Calculated transverse speed of sound, Young's modulus and volume per atom for crystals that contain tungsten

Each row is one of 16 crystals that contain tungsten, and the columns give the transverse speed of sound, Young's modulus and volume per atom. The numbers are calculated, using PET-OMAD-S as implemented in UPET 0.3.1.

| crystal | structure | transverse speed of sound (km/s) | Young's modulus (GPa) | volume per atom (Å³) |
|---|---|---|---|---|
| MgWSe4 | P2/c | 1.70 | 48.81 | 23.1 |
| BaSrWMoO8 | I-4 | 2.20 | 72.03 | 15.4 |
| CaZnW2O8 | P2 | 2.04 | 80.46 | 11.9 |
| HfWO5 | Pmc2_1 | 2.40 | 84.22 | 16.9 |
| Ti4W5 | P-3m1 | 1.62 | 97.93 | 15.6 |
| LiAlW2O8 | P2 | 2.99 | 166.59 | 10.3 |
| W2Ge3 | I4/mmm | 2.51 | 215.11 | 15.0 |
| WSO2 | P4/mmm | 3.95 | 241.96 | 16.9 |
| WMoAs2P2 | Cm | 3.41 | 253.72 | 15.6 |
| NbWC | P3m1 | 2.81 | 258.16 | 13.0 |
| VW3 | Fm-3m | 2.45 | 265.49 | 15.0 |
| TiNbWSi6 | P2 | 4.32 | 297.53 | 13.8 |
| W2Si3Ge | Amm2 | 3.91 | 384.41 | 13.8 |
| HfWN2 | Cm | 3.36 | 423.86 | 10.8 |
| HfVWC3 | P3m1 | 3.84 | 442.08 | 10.3 |
| Ta3VW2N6 | Pmm2 | 3.71 | 492.23 | 10.1 |

If you scan the transverse speed of sound column, the top value belongs to TiNbWSi6 with 4.32 km/s and the bottom value to Ti4W5 with 1.62 km/s. As a rough pattern, crystals with a higher transverse speed of sound also tend to have a higher Young's modulus, though not every pair follows it. One pair that breaks the pattern is WSO2 and HfWN2. The transverse speed of sound of WSO2 is 3.95 km/s and that of HfWN2 is 3.36 km/s, yet the Young's modulus of WSO2, 241.96 GPa, is lower than the 423.86 GPa of HfWN2. One caution: from calculations like these we cannot tell whether all of these crystals can be made, and some of them exist only on paper.